**Crystals of space group F-43m that contain cobalt with their calculated formation energy and volume per atom**

Listed are 19 crystals of space group F-43m that contain cobalt and their formation energy and volume per atom. The calculations used PBE and were carried out in VASP. No calculation lies behind the mean atomic mass. It follows directly from the formula.

```
crystal        formation energy (eV/atom)  volume per atom (Å³)  mean atomic mass (u)
MgCdCo4O8                           -1.30                 10.26                    36
ZnFeCo4S8                           -0.45                 15.60                    44
MnCoNiSi                            -0.37                 11.38                    50
InCo12Ni10Si6                       -0.14                 11.89                    54
MnAlCoSn                             0.16                 15.21                    65
MnCoNiSn                            -0.11                 13.78                    73
TaAlCo4                             -0.25                 12.14                    74
MnCoSb                              -0.09                 16.33                    79
FeCoCuPb                             0.41                 14.80                    96
Nd4MgCo                             -0.10                 28.48                   110
La4InCo                             -0.26                 29.52                   122
Pr4CdCo                             -0.17                 28.56                   122
Ho4MgCo                             -0.16                 25.46                   124
Tm4MgCo                             -0.16                 24.89                   126
CrCoIrPb                             0.37                 15.63                   128
LiLu4Co                             -0.12                 23.82                   128
Dy4CdCo                             -0.26                 25.15                   137
Ho4CdCo                             -0.26                 24.85                   139
Er4CdCo                             -0.26                 24.54                   140
```

FeCoCuPb has the highest formation energy in the table, 0.41 eV/atom. The lowest formation energy belongs to MgCdCo4O8, at -1.30 eV/atom. The formation energy does not follow the mean atomic mass in any consistent way here. Crystals that contain cadmium, 5 in all, average -0.45 eV/atom in formation energy, against -0.09 eV/atom for the rest. Calculations of this kind do not show whether all of these crystals can be made. Some of them exist only on paper.